Computed volume per atom and extinction coefficient at 589 nm for crystals that contain magnesium

The table lists the volume per atom and extinction coefficient at 589 nm of 17 crystals that contain magnesium, calculated with PBEsol in GPAW.

```
crystal        structure  volume per atom (Å³)  extinction coefficient at 589 nm
CaMg2AsN          P4/mmm                16.955                              0.88
MgO            rock salt                 9.380                              0.00
Mg2InAgS4          I-42m                23.138                              0.24
Mg2ZnAs2            P3m1                19.786                              1.04
Mg4ZnHgAs4          P3m1                20.638                              1.56
MgSiO3               R-3                 8.911                              0.00
Mg3ZnSe4           P-43m                25.170                              0.01
CaMg2SbN          P4/mmm                18.333                              0.86
Mg2C3               Pnnm                12.489                              0.00
CaMg2BiN          P4/mmm                18.963                              1.32
Mg2HgAs2            P3m1                21.495                              2.08
Mg2Si       antifluorite                21.060                              1.27
MgSe         zinc blende                26.148                              0.00
Mg3BN3            P4/mmm                10.656                              0.11
MgSiO3              Cmcm                 8.247                              0.00
Mg3ZnS4            P-43m                21.688                              0.00
MgSiAs2            I-42d                23.412                              0.34
```

With only one element exchanged down its group, the extinction coefficient at 589 nm changes direction along the way: CaMg2AsN 0.88, CaMg2SbN 0.86, CaMg2BiN 1.32. The extinction coefficient at 589 nm does not follow the volume per atom in any clear way here. Among the 5 crystals that contain arsenic, the mean extinction coefficient at 589 nm is 1.18, against 0.32 for all other entries. For Mg2HgAs2 and Mg3ZnS4, the extinction coefficient at 589 nm differs clearly (2.08 and 0.00), although the volume per atom is nearly the same (21.495 Å³ and 21.688 Å³).